Table of band gaps for crystals of space group I4/mmm

We ran v2-sregTM calculations in VASP on 6 crystals of space group I4/mmm, and the table shows the resulting band gaps. Structure relaxation was done separately with r2SCAN before the calculations shown here. Note on the columns: the mean atomic mass follows from the formula alone and does not depend on the calculations.

```
crystal,band gap (eV),mean atomic mass (u)
Ag8Au,0.0,117.77
TaPd8,0.0,114.70
Ta2Cu3,0.0,110.51
Ti2N2O,0.9,27.95
Zr2N2O,1.8,45.29
Hf2N2O,2.1,80.20
```

The mean atomic mass and the band gap broadly move in opposite directions here, with a higher mean atomic mass typically paired with a smaller band gap. One exception to this is Hf2N2O, which has a higher mean atomic mass than Ti2N2O (80.20 u against 27.95 u), yet its band gap of 2.1 eV is larger than the 0.9 eV of Ti2N2O. A clean trend appears in the series Ti2N2O 0.9 eV, Zr2N2O 1.8 eV, Hf2N2O 2.1 eV: as one element is exchanged for the next one down its group, the band gap goes up at each step.